## Calculated Fermi velocity and degree of spin polarisation near the Fermi level for crystals that contain tellurium

This table lists the Fermi velocity and degree of spin polarisation near the Fermi level of 15 crystals that contain tellurium. All values were calculated with LDA in CP2K.

```
crystal	structure	mean Fermi velocity (×10⁵ m/s)	degree of spin polarisation (%)
CrTe	NiAs type	3.715	38
MnCoTe	half-Heusler	4.612	100
MnFeTe2	P-4m2	4.091	40
CdCoTe2	R3m	2.770	40
FeCuTeSe	Pmm2	2.481	33
Cr2TeSe	P4mm	2.230	53
CrCuTe2	P-4m2	4.012	100
FeTe	P4/nmm	3.352	31
Fe2TeSe	P4mm	2.803	11
Mn2TeSe	P4mm	2.734	52
MnFeTeSe	Pmm2	3.788	27
MnZnTe2	P-3m1	4.278	2
MnTe	rock salt	5.552	29
CrTe2	P-3m1	5.245	51
MnZnTe2	R3m	2.283	28
```

The Fermi velocity and the degree of spin polarisation near the Fermi level do not follow each other in any clear way in this set. Compare MnFeTe2 with CrCuTe2. The Fermi velocity is almost equal (4.091 ×10⁵ m/s and 4.012 ×10⁵ m/s). The degree of spin polarisation near the Fermi level is not: 40 % for MnFeTe2, 100 % for CrCuTe2. The 4 crystals that contain chromium have a mean degree of spin polarisation near the Fermi level of 60 %. For the others the mean is 36 %.